Every value in the table below is a calculated one: UPET 0.3.1 was used with PET-MAD-S 1.6 to obtain the maximum zone-centre phonon frequency without LO shift, minimum optical phonon frequency, density and mean nearest-neighbour distance of 8 crystals of space group P6_3/m.

```
crystal   max. phonon at Γ, no LO shift (cm⁻¹)  min. optical phonon at Γ (cm⁻¹)  density (g/cm³)  mean nearest-neighbour distance (Å)
LaBr3                                    159.3                            74.52              5.0                                 3.11
BaMo3Te3                                 236.2                            48.07              7.2                                 2.87
LaCl3                                    247.4                            84.53              3.8                                 2.95
Ti4Al3                                   341.7                           132.30              3.9                                 2.72
Sc3Ru2                                   369.7                            20.71              5.6                                 2.65
Ti3S4                                    391.6                           108.10              3.4                                 2.43
Ge3P4                                    415.2                          −125.05              3.4                                 2.33
Si3N4                                   1044.4                           176.85              3.2                                 1.73
```

The maximum zone-centre phonon frequency without LO shift runs against the density here. In most pairs of crystals, the one with the higher density has the lower maximum zone-centre phonon frequency without LO shift. Sc3Ru2 and LaCl3 are an example that does not fit. Although the density of Sc3Ru2 is higher (5.6 g/cm³, versus 3.8 g/cm³ for LaCl3), its maximum zone-centre phonon frequency without LO shift is higher (369.7 cm⁻¹, versus 247.4 cm⁻¹). For newcomers to phonon tables: an imaginary frequency is listed as a negative number. If one appears, the structure cannot be stable in the form that was calculated.